### Table of shortest interatomic distance, volume per atom and band gap for crystals of four elements

The table below gives the shortest interatomic distance, volume per atom and band gap of 8 crystals of four elements. I calculated all values with PBE in the unnamed code.

\begin{tabular}{lrrr}
\hline
crystal & shortest distance (Å) & volume per atom (Å³) & band gap (eV) \\
\hline
Cu2ZnSnSe4 (I-42m) & 2.430 & 23.9 & 0.0 \\
Cs2AgBiBr6 (Fm-3m) & 2.854 & 37.8 & 1.3 \\
CaAlSiH (P3m1) & 1.754 & 17.5 & 0.4 \\
AlZnInO4 (R3m) & 1.895 & 11.6 & 1.8 \\
ZnCu2GeS4 (I-4) & 2.291 & 19.1 & 0.5 \\
Cs2AgBiF6 (Fm-3m) & 2.282 & 21.7 & 2.8 \\
BaAg2GeS4 (I-42m) & 2.245 & 24.2 & 0.6 \\
InGaZnO4 (R3m) & 1.938 & 12.1 & 1.1 \\
\hline
\end{tabular}

Where one crystal has a larger shortest interatomic distance than another, its volume per atom is in most cases larger too. The tendency does not hold for ZnCu2GeS4 and BaAg2GeS4. The shortest interatomic distance is 2.291 Å for ZnCu2GeS4 and 2.245 Å for BaAg2GeS4, so it is larger for ZnCu2GeS4, whereas the volume per atom of ZnCu2GeS4 (19.1 Å³) is smaller than that of BaAg2GeS4 (24.2 Å³). The 3 crystals that contain silver have a mean shortest interatomic distance of 2.460 Å, and the others one of 2.062 Å.

Whether each of these crystals can actually be made is not shown by such calculations. Some are known only on paper.